Results for films that contain nitrogen: ionisation energy, minimum direct gap and electron affinity

I ran HSE06 calculations in VASP 6.6.1 for 19 films that contain nitrogen, and the table gives the resulting ionisation energy, minimum direct gap and electron affinity. The crystal structures had been relaxed with PBE before these calculations.

```
crystal           crystal structure                     film  ionisation energy (eV)  minimum direct gap (eV)  electron affinity (eV)
Ca2HN(11-20)                  P-3m1                    3.5 Å                     1.9                      0.8                     1.1
La2Y3Sc5N10(100)                  –   8 Å, La at the surface                     2.7                      0.4                     2.3
Sr4N2ClF(11-20)                   –   8 Å, Cl at the surface                     2.9                      1.5                     1.5
Sr4BrN2F(11-20)                   –   8 Å, Br at the surface                     3.2                      1.6                     1.7
YScN2(110)                   P4/mmm                    9.5 Å                     3.7                      1.1                     2.6
YSc2N3(010)                    Immm                    7.0 Å                     3.9                      1.2                     2.7
YScInN3(110)                   I4mm                    9.5 Å                     4.3                      1.6                     2.7
Sc3In2N5(001)                     –  11 Å, In at the surface                     4.4                      1.4                     3.2
YSc2InN4(110)                     –  10 Å, In at the surface                     4.5                      1.4                     3.5
MgZrN2(11-20)                  R-3m                    6.4 Å                     4.6                      2.6                     2.0
ScAlGaN3(010)                  Imm2                    4.4 Å                     5.0                      3.0                     2.1
ScGaN2(11-20)                  P3m1                    8.5 Å                     5.0                      2.8                     2.2
YSc2GaN4(110)                     –  10 Å, Ga at the surface                     5.3                      0.9                     4.3
InBPN(11-20)                    R3m                    6.8 Å                     5.3                      1.3                     4.1
MgGeN2(11-20)                  P3m1                    9.7 Å                     5.7                      1.9                     3.7
InAlN2(11-20)                  P3m1                   10.0 Å                     6.0                      2.0                     3.9
Ge3N4(0001)                  P6_3/m                    7.8 Å                     6.8                      1.8                     4.9
BeSiN2(110)                   I-42d                    5.8 Å                     7.1                      4.4                     2.8
Si2GeN4(100)                 P2_1/m                   13.5 Å                     7.5                      2.8                     5.4
```

The electron affinity and the ionisation energy broadly rise together. Crystals with a larger electron affinity mostly also have a higher ionisation energy. One departure from the trend: YSc2N3(010) has a larger electron affinity than ScAlGaN3(010) (2.7 eV versus 2.1 eV), while its ionisation energy is lower (3.9 eV versus 5.0 eV). Of the crystals listed, Si2GeN4(100) has the largest electron affinity, at 5.4 eV, while Ca2HN(11-20) has the smallest, at 1.1 eV.